The table lists the density and band gap of 11 crystals of space group R3, calculated with PBEsol in ABINIT.

| crystal | density (g/cm³) | band gap (eV) |
|---|---|---|
| Al3GaO6 | 4.649 | 4.8 |
| Sc3GaO6 | 4.525 | 4.3 |
| YAl2GaO6 | 5.120 | 4.1 |
| Li2TiMoO6 | 4.065 | 3.2 |
| Li2GeTeO6 | 4.894 | 3.1 |
| LiHfTiBiO6 | 7.401 | 2.7 |
| Cd2SiGeO6 | 6.467 | 2.1 |
| GaIn3O6 | 7.101 | 1.3 |
| Au6AsPS6 | 8.565 | 1.3 |
| Sc2AlGaSe6 | 4.840 | 0.8 |
| Ru4Si3Pb | 10.011 | 0.0 |

Ru4Si3Pb has the highest density (10.011 g/cm³) and Li2TiMoO6 the lowest density (4.065 g/cm³). Across the table, a higher density generally occurs with a smaller band gap. LiHfTiBiO6 runs against this trend: its density is higher than that of Sc2AlGaSe6 (7.401 g/cm³ against 4.840 g/cm³), yet its band gap is larger (2.7 eV against 0.8 eV). The 8 crystals that contain oxygen have a mean density of 5.528 g/cm³, the others one of 7.805 g/cm³.

Such calculations leave open whether all of these crystals can be made. Several are so far only on paper.